Computed band gap, Debye temperature, elastic constant C12 and elastic constant C11 of crystals of space group P-43m

The table lists band gap, Debye temperature, elastic constant C12 and elastic constant C11 for 9 crystals of space group P-43m. We compute every value with PBE, running VASP.

| crystal | band gap (eV) | elastic Debye temperature (K) | C12 (GPa) | C11 (GPa) |
|---|---|---|---|---|
| Na3LiBr4 | 4.252 | 124 | 13.8 | 17 |
| Li3NbS4 | 2.813 | 211 | 1.5 | 31 |
| SiC7 | 2.664 | 1711 | 145.9 | 710 |
| Sc3GaN4 | 1.926 | 482 | 124.9 | 177 |
| Si3C5 | 1.378 | 1275 | 129.9 | 455 |
| Mg4SnN4 | 0.511 | 630 | 55.9 | 216 |
| ZnHg3Se4 | 0.000 | 164 | 39.7 | 58 |
| In4Sb3As | 0.000 | 194 | 30.2 | 57 |
| GaIn3As4 | 0.000 | 251 | 38.4 | 76 |

Of all these crystals, Na3LiBr4 shows the lowest Debye temperature at 124 K, while SiC7 reaches 1711 K, the highest Debye temperature here. When the elastic constant C11 goes up, the Debye temperature mostly goes up with it. One exception shows up with ZnHg3Se4 and Li3NbS4: ZnHg3Se4 has the higher elastic constant C11 (58 GPa against 31 GPa), and still its Debye temperature is lower, 164 K against 211 K.